Calculations with PBEsol in GPAW give the band gaps of the 10 crystals of space group Pc shown in the table. All structures are those obtained by prior relaxation with r2SCAN. Unlike the other quantities, the mean atomic mass is taken from the formula rather than calculated.

| crystal | band gap (eV) | mean atomic mass (u) |
|---|---|---|
| SiGeO4 | 4.6 | 27.5 |
| Sc3InO6 | 3.7 | 34.6 |
| ZrHfO4 | 3.7 | 55.6 |
| SnSiO4 | 3.3 | 35.1 |
| ScIn3O6 | 1.8 | 48.5 |
| WMoO6 | 1.7 | 47.0 |
| HfWO4 | 0.0 | 71.1 |
| Nb2AsP | 0.0 | 72.9 |
| ZrWO4 | 0.0 | 56.5 |
| TiWO4 | 0.0 | 49.3 |

The mean atomic mass of ZrHfO4 (55.6 u) is close to that of ZrWO4 (56.5 u), while the band gap is 3.7 eV and 0.0 eV respectively. The band gap broadly runs against the mean atomic mass: crystals whose mean atomic mass is higher mostly have a smaller band gap. Although the mean atomic mass of ZrHfO4 is higher than that of WMoO6 (55.6 u against 47.0 u), its band gap is larger (3.7 eV against 1.7 eV). The 4 crystals that contain tungsten have a mean band gap of 0.4 eV, the others one of 2.9 eV.